Overview of surface energy and net spin moment per atom in films that contain cobalt

This table lists the surface energy and net spin moment per atom of 9 films that contain cobalt, as calculated with PBE in the unnamed plane-wave code.

```json
[
  {"crystal": "Fe3Co2(0001)", "crystal structure": "R-3m", "film": "4.1 Å", "surface energy (J/m²)": 2.5, "net moment per atom (μB)": 2.4},
  {"crystal": "Co2Cu(001)", "crystal structure": "P2/m", "film": "12.3 Å", "surface energy (J/m²)": 1.6, "net moment per atom (μB)": 1.1},
  {"crystal": "Co9Cu(010)", "crystal structure": "Amm2", "film": "12.5 Å", "surface energy (J/m²)": 2.5, "net moment per atom (μB)": 1.5},
  {"crystal": "CoRh(11-20)", "crystal structure": "WC type", "film": "8.0 Å", "surface energy (J/m²)": 2.3, "net moment per atom (μB)": 1.4},
  {"crystal": "Co2Ni3Cu2(11-20)", "crystal structure": "R3m", "film": "3.7 Å", "surface energy (J/m²)": 2.1, "net moment per atom (μB)": 0.9},
  {"crystal": "Al3CoNiPt(110)", "crystal structure": "C2/m", "film": "9.7 Å", "surface energy (J/m²)": 1.6, "net moment per atom (μB)": 0.0},
  {"crystal": "Fe3CoNi2(110)", "crystal structure": "Pmmm", "film": "6.2 Å", "surface energy (J/m²)": 2.1, "net moment per atom (μB)": 1.9},
  {"crystal": "TiCoO3(0001)", "crystal structure": "R-3", "film": "14.0 Å", "surface energy (J/m²)": 0.7, "net moment per atom (μB)": 0.6},
  {"crystal": "CrCoSi2(001)", "crystal structure": "P2_1", "film": "13.7 Å", "surface energy (J/m²)": 2.1, "net moment per atom (μB)": 0.3}
]
```

In most cases, the crystals whose net spin moment per atom is larger also have a higher surface energy. Co2Cu(001) and CrCoSi2(001) go against this tendency. The net spin moment per atom of Co2Cu(001) is larger (1.1 μB against 0.3 μB), but its surface energy is lower (1.6 J/m² against 2.1 J/m²). Another such case involves Fe3CoNi2(110) and CoRh(11-20). Although the net spin moment per atom of Fe3CoNi2(110) (1.9 μB) is larger than that of CoRh(11-20) (1.4 μB), the surface energy of Fe3CoNi2(110) is lower, at 2.1 J/m² compared with 2.3 J/m². With 2.4 μB, Fe3Co2(0001) has the largest net spin moment per atom listed, while Al3CoNiPt(110) has the smallest at 0.0 μB.